The table lists 9 films with (101) faces with their density of states near the Fermi level and work function. All values were calculated with HISS in the unnamed code. These calculations start from structures relaxed with a different method, r2SCAN.

```
crystal        crystal structure    film  DOS within 0.2 eV of the Fermi level (states/eV per atom)  work function (eV)
Zr2TaGe2(101)             P4/mbm   9.9 Å                                                      0.413                 3.9
Sc3AuRu2(101)             P4/mmm  12.3 Å                                                      0.359                 3.3
Nb4Sn3(101)               I4/mmm   3.5 Å                                                      0.722                 3.7
NiPdSn4(101)              P4/mmm  11.0 Å                                                      0.406                 4.4
Nb2Ni(101)                I4/mcm  11.4 Å                                                      0.756                 4.1
V5S4(101)                   I4/m  11.8 Å                                                      0.290                 3.8
Mg2TaPt3(101)             P4/mmm  11.1 Å                                                      0.344                 4.2
Ta3WMo2(101)              P4/mmm   9.1 Å                                                      0.609                 3.8
Ti5AlSb2(101)             I4/mcm   6.9 Å                                                      0.460                 3.8
```

The density of states near the Fermi level ranges from 0.290 states/eV per atom for V5S4(101) to 0.756 states/eV per atom for Nb2Ni(101). The density of states near the Fermi level does not follow the work function in any clear way here.